Maximum zone-centre phonon frequency without LO shift, effective hole mass and electronic permittivity of crystals of three elements

For 9 crystals of three elements, we calculated the maximum zone-centre phonon frequency without LO shift, effective hole mass and electronic permittivity with PBEsol, running VASP 6.6.1. Here is what came out.

```
crystal,"max. phonon at Γ, no LO shift (cm⁻¹)",hole mass (mₑ),electronic relative permittivity
ScNiAs (half-Heusler),271,0.3,17.422
Na2PtS2 (Immm),354,1.1,6.636
ScGaN2 (R3m),639,0.8,6.714
Li9P2N (R-3m),669,0.9,5.705
HfSn3O8 (I-42m),714,2.2,5.250
Lu2Ti2O7 (Fd-3m),787,1.2,6.125
YAlO3 (P6_3/mmc),849,1.2,3.847
Si3SnO8 (Pmmm),939,1.4,3.757
AlHO2 (Pa-3),1605,1.1,3.442
```

Where the maximum zone-centre phonon frequency without LO shift is higher, the electronic permittivity is usually lower. ScGaN2 and Na2PtS2 go against this. The maximum zone-centre phonon frequency without LO shift of ScGaN2 is higher (639 cm⁻¹ versus 354 cm⁻¹), but its electronic permittivity, 6.714, is higher than the 6.636 of Na2PtS2.